Point defects in crystals that contain nickel and their calculated change in volume per atom, density of states near the Fermi level and substitution energy

Below are the change in volume per atom, density of states near the Fermi level and substitution energy of 10 point defects in crystals that contain nickel. They were calculated with PBEsol. The program was Quantum ESPRESSO 7.5.

```
crystal     crystal structure                      defect  change in volume (%)  DOS within 0.4 eV of the Fermi level (states/eV per atom)  substitution energy (eV)
Ni                        fcc  Au-doped, cell of 27 atoms                  2.51                                                        1.5                     0.681
Ta2Ni                  I4/mcm  Fe-doped, cell of 24 atoms                 -0.08                                                        0.9                     0.168
ScNi2             cubic Laves  Fe-doped, cell of 24 atoms                  0.39                                                        0.8                     0.601
TaNi5                   F-43m  Cu-doped, cell of 24 atoms                  0.38                                                        0.8                     0.077
Ta6Ni16Si7              Fm-3m  Ge-doped, cell of 29 atoms                  0.77                                                        0.6                     1.175
MnAl2Ni3               P4/mmm  Ga-doped, cell of 24 atoms                  2.37                                                        0.5                     1.701
MgNi2Sb               Heusler  Ge-doped, cell of 32 atoms                 -1.53                                                        0.5                    -0.205
AlNi                CsCl type  Ge-doped, cell of 32 atoms                  0.04                                                        0.4                     0.865
CoNiSi4                  R-3m  Ru-doped, cell of 24 atoms                  2.50                                                        0.2                     0.920
NiSi2                fluorite  Fe-doped, cell of 24 atoms                 -1.56                                                        0.2                    -0.790
```

As a rule, a higher substitution energy goes with a larger change in volume per atom in this table. Compare Ge-doped Ta6Ni16Si7 with Au-doped Ni. The substitution energy is higher for Ge-doped Ta6Ni16Si7 (1.175 eV against 0.681 eV). The change in volume per atom is smaller for Ge-doped Ta6Ni16Si7 (0.77 % against 2.51 %). This runs against the tendency. Among these crystals, the substitution energy is highest for Ga-doped MnAl2Ni3 (1.701 eV). It is lowest for Fe-doped NiSi2 (-0.790 eV). The defects are neutral. Their energies are for atoms exchanged with the pure elements.